Computed volume per atom and density, crystals of space group P3m1

Below are volume per atom and density of 9 crystals of space group P3m1. All values come from GFN1-xTB calculations run in tblite.

```
crystal      volume per atom (Å³)  density (g/cm³)
Al5InP6                      22.3              2.7
HfSi7C8                      11.9              4.1
SiSn                         27.0              4.5
Ga2InAsP2                    23.7              4.6
SiGe7                        24.0              4.6
SiSn3                        30.7              5.2
GaIn2As3                     26.1              5.6
Ga2In2BiAs3                  28.4              5.9
In3TlAs4                     28.8              6.1
```

As a rule, though not without exceptions, a crystal with a larger volume per atom also has a higher density. Not every pair follows this. For SiSn3 the volume per atom is 30.7 Å³, for Ga2In2BiAs3 it is 28.4 Å³, yet the density of SiSn3, at 5.2 g/cm³, is lower than the 5.9 g/cm³ of Ga2In2BiAs3. Density is the mean atomic mass divided by the volume per atom. With mass in u and volume in Å³, multiplying by 1.6605 gives g/cm³. The volume per atom is largest for SiSn3 and smallest for HfSi7C8, at 30.7 Å³ and 11.9 Å³.